Band gap on the k-point mesh and maximum atomic spin moment for a set of crystals of space group P1 that contain oxygen

I run PBE+U calculations in VASP for 13 crystals of space group P1 that contain oxygen, and the table shows the resulting band gap on the k-point mesh and maximum atomic spin moment. A gap below 0.1 eV counts as zero.

| crystal | gap on the k-point mesh (eV) | max. spin moment of an atom (μB) |
|---|---|---|
| BaV2Fe2O8 | 2.6 | 3.73 |
| Co2Ge4Pb3O14 | 1.5 | 2.98 |
| TlCoW2O8 | 1.3 | 3.17 |
| BaV2Cr2O8 | 1.3 | 3.02 |
| LiCoP2O7 | 1.2 | 3.16 |
| Ca6Cr5O15 | 1.2 | 2.85 |
| Na2TaCo3O8 | 1.1 | 3.04 |
| Ca5V2BiO10 | 1.0 | 1.80 |
| Li3YV4O12 | 1.0 | 0.99 |
| Ba2SrV3O9 | 0.9 | 1.79 |
| Ca3TiMn2O8 | 0.4 | 3.88 |
| Ca4Mn2Fe7O17 | 0.0 | 4.29 |
| Ga4Ni3B3O15 | 0.0 | 1.82 |

Ca4Mn2Fe7O17 has the largest maximum atomic spin moment in the table, 4.29 μB, and Li3YV4O12 the smallest, 0.99 μB. I see no clear relation between the maximum atomic spin moment and the band gap on the k-point mesh in this table. Averaged over the crystals that contain vanadium, 5 in all, the maximum atomic spin moment is 2.27 μB. For the rest it is 3.15 μB.